**Table of mean nearest-neighbour distance, bulk modulus, density and isotopically pure lattice thermal conductivity at 300 K for crystals of two elements**

For 8 crystals of two elements, the mean nearest-neighbour distance, bulk modulus, density and isotopically pure lattice thermal conductivity at 300 K were calculated with rVV10 using VASP 6.6.1. The results are collected in the following table.

| crystal | structure | mean nearest-neighbour distance (Å) | bulk modulus (GPa) | density (g/cm³) | lattice thermal conductivity at 300 K, single isotopes (W/(m K)) |
|---|---|---|---|---|---|
| WS2 | P6_3/mmc | 2.443 | 60.9 | 7.37 | 147 |
| WS2 | R3m | 2.443 | 60.6 | 7.39 | 136 |
| WSe2 | P6_3/mmc | 2.580 | 51.3 | 8.79 | 33 |
| MoS2 | P6_3/mmc | 2.436 | 58.6 | 4.79 | 65 |
| MoSe2 | R3m | 2.574 | 50.1 | 6.58 | 28 |
| WTe2 | R3m | 2.774 | 39.9 | 9.02 | 14 |
| WTe2 | P6_3/mmc | 2.774 | 40.3 | 9.06 | 14 |
| MoSe2 | P6_3/mmc | 2.574 | 50.1 | 6.56 | 29 |

- Descending one group of the periodic table in the series WS2 (P6_3/mmc) 147 W/(m K), WSe2 33 W/(m K), WTe2 (P6_3/mmc) 14 W/(m K), the isotopically pure lattice thermal conductivity at 300 K decreases at every step.
- The data suggest that isotopically pure lattice thermal conductivity at 300 K and bulk modulus are linked, in the sense that a higher bulk modulus is mostly found together with a higher isotopically pure lattice thermal conductivity at 300 K.
- The 3 crystals that contain sulfur have a mean isotopically pure lattice thermal conductivity at 300 K of 116 W/(m K), compared with 24 W/(m K) for the remaining ones.